**Mean nearest-neighbour distance and band gap across a set of films that contain oxygen**

The entries of the following table give the mean nearest-neighbour distance and band gap of 18 films that contain oxygen, as computed with PBEsol in the unnamed code.

| crystal | crystal structure | film | mean nearest-neighbour distance (Å) | band gap (eV) |
|---|---|---|---|---|
| Ga2CO(11-20) | R3m | 4.9 Å | 1.900 | 0.00 |
| Ba6NO3F2(010) | C2/m | 17.6 Å | 2.619 | 0.00 |
| BaSrCa2Sb2O(100) | I4mm | 12.0 Å | 2.740 | 0.00 |
| EuO(001) | rock salt | 9.9 Å | 2.396 | 0.00 |
| Mg2Sc6O(111) | Fm-3m | 5.2 Å | 2.388 | 0.00 |
| CuBiTeO(100) | P4/nmm | 4.0 Å | 2.259 | 0.00 |
| InCuO2(11-20) | R-3m | 9.9 Å | 1.894 | 0.30 |
| Li2VAlO4(100) | Pmmn | 4.0 Å | 1.854 | 0.50 |
| ZnO(110) | P4_2/mnm | 9.8 Å | 1.898 | 1.12 |
| Mg2Zn3CdO6(10-10) | P31m | 14.9 Å | 1.956 | 1.43 |
| BiVO4(100) | P4/nbm | 11.2 Å | 1.818 | 1.71 |
| TiO2(001) | Pnma | 4.5 Å | 1.848 | 2.25 |
| Li2O(311) | antifluorite | 9.7 Å | 1.854 | 2.69 |
| Sr2MgB2O6(100) | C2/m | 3.9 Å | 1.649 | 2.74 |
| MgTaNbO6(100) | P-42_1m | 7.1 Å | 1.906 | 2.80 |
| MgO(11-20) | P6_3/mmc | 10.5 Å | 1.994 | 3.06 |
| Si2N2O(010) | Cmc2_1 | 11.0 Å | 1.653 | 3.14 |
| GeO2(101) | P4_12_12 | 4.1 Å | 1.772 | 3.56 |

On the whole, the mean nearest-neighbour distance runs against the band gap, with crystals of larger band gap mostly showing a smaller mean nearest-neighbour distance. Comparing MgO(11-20) with Li2VAlO4(100) shows a departure from the tendency: MgO(11-20) has the larger band gap (3.06 eV versus 0.50 eV) but the larger mean nearest-neighbour distance (1.994 Å versus 1.854 Å). Of the crystals listed, BaSrCa2Sb2O(100) has the largest mean nearest-neighbour distance (2.740 Å), while the smallest mean nearest-neighbour distance belongs to Sr2MgB2O6(100) (1.649 Å).